For 17 yttrium vacancies we calculated the density of states near the Fermi level and defect formation energy with r2SCAN, using the unnamed code. The results are collected in the table below.

| crystal | crystal structure | defect | DOS within 0.4 eV of the Fermi level (states/eV per atom) | defect formation energy (eV) |
|---|---|---|---|---|
| Y4TeSe2 | R-3m | Y vacancy (6-fold site), cell of 27 atoms | 0.609 | 0.9 |
| YGa5Co | P4/mmm | Y vacancy, cell of 27 atoms | 0.347 | 3.1 |
| Y8SbAs3Te4 | R-3m | Y vacancy (next to 3 As and 3 Te), cell of 31 atoms | 0.308 | 2.4 |
| Y2Sc3N5 | R-3m | Y vacancy, cell of 39 atoms | 0.274 | 9.3 |
| YMg | P-6m2 | Y vacancy (next to 3 Mg and 9 Y), cell of 23 atoms | 0.946 | 0.9 |
| YSc4N5 | I4/mmm | Y vacancy, cell of 49 atoms | 0.215 | 9.3 |
| LaYNi2C4 | Pmm2 | Y vacancy, cell of 31 atoms | 0.298 | 3.3 |
| Y4Sn3 | I-43d | Y vacancy, cell of 27 atoms | 0.467 | 3.2 |
| Y3ScCu4 | Im-3m | Y vacancy, cell of 31 atoms | 0.682 | 2.4 |
| Y2BiO2 | I4/mmm | Y vacancy, cell of 24 atoms | 0.225 | 7.8 |
| Y3Sc2InP6 | P3m1 | Y vacancy (site 3 of 3), cell of 47 atoms | 0.262 | 6.6 |
| YCu | CsCl type | Y vacancy, cell of 31 atoms | 0.660 | 2.3 |
| Y3Au4 | R-3 | Y vacancy, cell of 27 atoms | 0.656 | 0.6 |
| YIr2Si2 | I4/mmm | Y vacancy, cell of 24 atoms | 0.313 | 4.4 |
| Y2Al4FeGe2 | I4/mmm | Y vacancy, cell of 35 atoms | 0.416 | 3.7 |
| Y8C3N | R-3m | Y vacancy (next to 2 C and 1 N), cell of 23 atoms | 0.672 | 3.3 |
| YNbBe2Si2 | P-3m1 | Y vacancy, cell of 23 atoms | 0.297 | 5.0 |

Averaged over the 3 crystals that contain nitrogen, the defect formation energy is 7.3 eV, compared with 3.3 eV for the remaining crystals. The table shows an inverse tendency between defect formation energy and density of states near the Fermi level. A higher defect formation energy mostly comes with a lower density of states near the Fermi level. When the Y vacancy in Y8C3N and the Y vacancy in Y8SbAs3Te4 are compared, the tendency is reversed: the Y vacancy in Y8C3N has the higher defect formation energy, 3.3 eV against 2.4 eV, yet its density of states near the Fermi level is higher, 0.672 states/eV per atom against 0.308 states/eV per atom. The defects are neutral, and their energies are for atoms exchanged with the pure elements.